For 11 films with (100) faces, I calculated the work function and mean nearest-neighbour distance with PBEsol in the unnamed code, and the results are in the table below.

<table>
<tr><th>crystal</th><th>crystal structure</th><th>film</th><th>work function (eV)</th><th>mean nearest-neighbour distance (Å)</th></tr>
<tr><td>Sr2As(100)</td><td>I4/mmm</td><td>4.8 Å</td><td>2.238</td><td>3.09</td></tr>
<tr><td>BaSi(100)</td><td>Cmcm</td><td>4.9 Å</td><td>2.276</td><td>2.76</td></tr>
<tr><td>WMo(100)</td><td>C2/m</td><td>4.4 Å</td><td>4.553</td><td>2.57</td></tr>
<tr><td>WMoSi4(100)</td><td>C2/m</td><td>3.9 Å</td><td>4.473</td><td>2.49</td></tr>
<tr><td>NiSi(100)</td><td>Pmmn</td><td>4.4 Å</td><td>4.698</td><td>2.29</td></tr>
<tr><td>ZrHfN(100)</td><td>Cmmm</td><td>15.0 Å</td><td>3.564</td><td>2.21</td></tr>
<tr><td>Nb4CN2(100)</td><td>I-4m2</td><td>4.4 Å</td><td>3.357</td><td>2.13</td></tr>
<tr><td>Mg9Zn4Cd2O15(100)</td><td>–</td><td>13 Å, Cd at the surface</td><td>5.313</td><td>2.07</td></tr>
<tr><td>YMn2GeC(100)</td><td>Cmcm</td><td>3.7 Å</td><td>4.000</td><td>2.03</td></tr>
<tr><td>SrYCoO4(100)</td><td>I4mm</td><td>7.4 Å</td><td>3.331</td><td>2.02</td></tr>
<tr><td>Mg3RuC4(100)</td><td>Immm</td><td>3.4 Å</td><td>2.941</td><td>1.76</td></tr>
</table>

The largest mean nearest-neighbour distance belongs to Sr2As(100) (3.09 Å), while Mg3RuC4(100) has the smallest (1.76 Å). No clear link shows up between the work function and the mean nearest-neighbour distance in this set.